Calculated volume per atom, maximum zone-centre phonon frequency without LO shift, minimum optical phonon frequency and formation energy for crystals of space group I4/mmm that contain tungsten

Calculations with PET-OMat-S in UPET provide the volume per atom, maximum zone-centre phonon frequency without LO shift, minimum optical phonon frequency and formation energy of the 7 crystals of space group I4/mmm that contain tungsten compiled below.

```
crystal,volume per atom (Å³),"max. phonon at Γ, no LO shift (cm⁻¹)",min. optical phonon at Γ (cm⁻¹),formation energy (eV/atom)
Ni8W,11.245,286.59,146.61,-0.0691
Ru8W,14.086,220.66,114.65,0.0948
NbW4,16.544,244.77,104.53,-0.0361
Co6W,11.612,245.00,88.33,0.0853
Cu8W,12.468,258.77,-63.82,0.1984
TaW2N3,10.915,640.59,-69.65,-0.3371
W4N3,11.191,599.82,-231.19,-0.0046
```

In most cases, the volume per atom is smaller where the maximum zone-centre phonon frequency without LO shift is higher. The tendency does not hold for NbW4 relative to Ru8W: with 244.77 cm⁻¹ against 220.66 cm⁻¹, NbW4 has the higher maximum zone-centre phonon frequency without LO shift, but its volume per atom of 16.544 Å³ is larger than that of Ru8W, 14.086 Å³. With almost equal maximum zone-centre phonon frequency without LO shift, 244.77 cm⁻¹ for NbW4 and 245.00 cm⁻¹ for Co6W, the two crystals still differ markedly in volume per atom, at 16.544 Å³ and 11.612 Å³. A negative value in the phonon frequency table represents an imaginary frequency and shows that the structure, as given, is not stable.